The volume per atom, density and band gap of crystals of space group P-4m2 that contain oxygen from calculations

For 10 crystals of space group P-4m2 that contain oxygen, we compute the volume per atom, density and band gap with PBE, using the unnamed plane-wave code, and collect the results in the table below. The formula of each crystal fixes its mean atomic mass, so this column is not a result of the calculations.

```
crystal  mean atomic mass (u)  volume per atom (Å³)  density (g/cm³)  band gap (eV)
Si3O2                   23.25                  14.0             2.77           0.00
HfTi3O8                 37.51                  10.5             5.94           2.42
Zn5CdO6                 44.61                  13.0             5.71           0.36
HfSi3O8                 32.56                  20.1             2.68           4.66
Mg2O                    21.54                  16.4             2.17           0.00
Ca2O                    32.05                  27.5             1.94           0.00
Zr3SiO8                 35.81                  11.0             5.39           1.64
Si3GeO8                 23.74                  18.2             2.16           4.61
LaO4                    40.58                  22.0             3.06           0.00
Ti3SnO8                 32.53                  12.3             4.38           2.13
```

Crystals with a higher density tend to have a smaller volume per atom. Compared with Mg2O, LaO4 goes against the trend. It has a higher density, 3.06 g/cm³ instead of 2.17 g/cm³, and still its volume per atom of 22.0 Å³ is larger than the 16.4 Å³ of Mg2O. In LaO4 each atom has more room than in Mg2O, but the atoms are heavier, at 40.58 u on average against 21.54 u. Density is mean atomic mass divided by volume per atom, so the greater mass makes LaO4 the denser of the two. Of all the crystals here, HfTi3O8 shows the highest density, at 5.94 g/cm³, while Ca2O shows the lowest density, at 1.94 g/cm³.